## Crystals that contain cadmium: bulk modulus, Poisson's ratio and volume per atom

The table below lists the bulk modulus, Poisson's ratio and volume per atom of 9 crystals that contain cadmium, all calculated with SevenNet-0+D3(BJ) in SevenNet 0.13.0.

\begin{tabular}{lrrr}
\hline
crystal & bulk modulus (GPa) & Poisson's ratio & volume per atom (Å³) \\
\hline
Cd4Si3GeN8 (P1) & 175.61 & 0.3159 & 12.257 \\
ZnCd2O3 (Cmc2\_1) & 111.64 & 0.4070 & 14.973 \\
MgCdHgO3 (Cm) & 98.03 & 0.4113 & 15.318 \\
ZnBe2Cd3S6 (P1) & 69.64 & 0.3372 & 19.865 \\
CdSe (wurtzite) & 50.53 & 0.3953 & 28.795 \\
Mg3ZnCd2Se6 (P1) & 50.35 & 0.3643 & 26.270 \\
InCdAsTe (R3m) & 42.08 & 0.3764 & 31.446 \\
HgCdTe2 (Cm) & 40.27 & 0.4065 & 35.030 \\
Mg2CdCl6 (P-31m) & 19.31 & 0.2750 & 23.632 \\
\hline
\end{tabular}

I don't see any clear relation between Poisson's ratio and bulk modulus in this table. The highest Poisson's ratio belongs to MgCdHgO3 (0.4113), the lowest to Mg2CdCl6 (0.2750).